The table below lists the volume per atom, band gap and density of 16 crystals that contain scandium, calculated with PBEsol in VASP. Unlike the other columns, the mean atomic mass is derived from the formula rather than from the calculations.

\begin{tabular}{lrrrr}
\hline
crystal & mean atomic mass (u) & volume per atom (Å³) & band gap (eV) & density (g/cm³) \\
\hline
ScNbCS (R3m) & 45.5 & 13.945 & 0.000 & 5.42 \\
ScAg4 (I4/m) & 95.3 & 17.176 & 0.000 & 9.21 \\
ScNi2Pt3 (Cmmm) & 124.6 & 15.148 & 0.000 & 13.66 \\
La3ScO6 (P3m1) & 55.8 & 14.727 & 3.372 & 6.29 \\
GdScIn (P6\_3/mmc) & 105.7 & 25.211 & 0.000 & 6.96 \\
YSc2In2N5 (Amm2) & 47.8 & 12.450 & 0.481 & 6.38 \\
Sc2AlRuO6 (R-3) & 31.4 & 10.473 & 0.000 & 4.98 \\
Sc2BN3 (Immm) & 23.8 & 9.589 & 0.167 & 4.12 \\
ScVPt2 (Amm2) & 121.5 & 15.712 & 0.000 & 12.84 \\
RbScTa2O6 (I-42m) & 58.8 & 12.236 & 0.000 & 7.98 \\
ScPb3S4 (Pm-3m) & 99.3 & 23.828 & 0.000 & 6.92 \\
Sc2TaNbO8 (Cm) & 41.0 & 13.615 & 3.324 & 5.00 \\
ScAlCO (R-3m) & 25.0 & 11.527 & 0.321 & 3.60 \\
ScTiO3 (cubic perovskite) & 28.2 & 10.968 & 0.000 & 4.26 \\
YScB4N6 (Cm) & 21.8 & 8.113 & 1.981 & 4.45 \\
ScAl2P3 (P-6m2) & 32.0 & 16.707 & 0.000 & 3.18 \\
\hline
\end{tabular}

The largest volume per atom belongs to GdScIn (25.211 Å³), the smallest to YScB4N6 (8.113 Å³). There is a general tendency for the volume per atom to be larger when the mean atomic mass is higher. The tendency does not hold for RbScTa2O6 and ScAl2P3: RbScTa2O6 has the higher mean atomic mass of the two, 58.8 u against 32.0 u, but its volume per atom, 12.236 Å³, is smaller than that of ScAl2P3, 16.707 Å³. Similarly, ScNi2Pt3 has a higher mean atomic mass than ScAg4 (124.6 u and 95.3 u, respectively), whereas its volume per atom is smaller, at 15.148 Å³ against 17.176 Å³ for ScAg4. For the 3 crystals that contain nitrogen, the mean volume per atom comes to 10.051 Å³, whereas the other crystals average 15.483 Å³.